### Calculated band gap and volume per atom for crystals of space group P-42m that contain nitrogen

We calculated the band gap and volume per atom of 12 crystals of space group P-42m that contain nitrogen with PBEsol, using VASP 6.6.1. The results are collected in the table. Band gaps calculated with PBEsol are usually smaller than measured ones. The calculations did not establish that every crystal here can be made. Several are so far only on paper.

```json
[
  {"crystal": "ScAl2InN4", "band gap (eV)": 2.311, "volume per atom (Å³)": 12.5},
  {"crystal": "YScAl2N4", "band gap (eV)": 1.705, "volume per atom (Å³)": 13.1},
  {"crystal": "Y2TiAlN4", "band gap (eV)": 0.000, "volume per atom (Å³)": 14.2},
  {"crystal": "Co8PN", "band gap (eV)": 0.000, "volume per atom (Å³)": 11.1},
  {"crystal": "GaIn6BN8", "band gap (eV)": 0.000, "volume per atom (Å³)": 13.4},
  {"crystal": "Co8SiN", "band gap (eV)": 0.000, "volume per atom (Å³)": 11.3},
  {"crystal": "YTi2AlN4", "band gap (eV)": 0.000, "volume per atom (Å³)": 12.8},
  {"crystal": "AlGa2SbN4", "band gap (eV)": 0.000, "volume per atom (Å³)": 12.8},
  {"crystal": "B4AsPN2", "band gap (eV)": 0.000, "volume per atom (Å³)": 9.0},
  {"crystal": "Al4AsPN2", "band gap (eV)": 0.000, "volume per atom (Å³)": 15.2},
  {"crystal": "Ga4AsPN2", "band gap (eV)": 0.000, "volume per atom (Å³)": 15.9},
  {"crystal": "In4AsPN2", "band gap (eV)": 0.000, "volume per atom (Å³)": 20.6}
]
```

In4AsPN2 came out with the largest volume per atom, 20.6 Å³, while B4AsPN2 had the smallest volume per atom, 9.0 Å³. Sorting the crystals by volume per atom did not bring the band gap into any clear order. Averaged over the 3 crystals that contain indium, the volume per atom was 15.5 Å³. For the remaining crystals the mean was 12.8 Å³.